**Electron affinity and surface energy for a set of films with (11-20) faces**

Listed below are the electron affinity and surface energy of 7 films with (11-20) faces. All values were obtained from calculations with AM05 in SIESTA 5.4.2.

\begin{tabular}{lrrrr}
\hline
crystal & crystal structure & film & electron affinity (eV) & surface energy (J/m²) \\
\hline
HgCdTe2(11-20) & P3m1 & 4.6 Å & 3.0 & 0.187 \\
ZnTe(11-20) & wurtzite & 8.6 Å & 2.9 & 0.264 \\
Cd2SeS(11-20) & R3m & 8.4 Å & 4.2 & 0.327 \\
SbAs(11-20) & R3m & 8.1 Å & 4.4 & 0.404 \\
AlP(11-20) & wurtzite & 5.8 Å & 4.4 & 0.921 \\
TiHgN2(11-20) & P3m1 & 6.9 Å & 2.5 & 1.186 \\
AlN(11-20) & wurtzite & 4.7 Å & 3.2 & 2.604 \\
\hline
\end{tabular}

In this set of crystals, the surface energy shows no clear dependence on the electron affinity.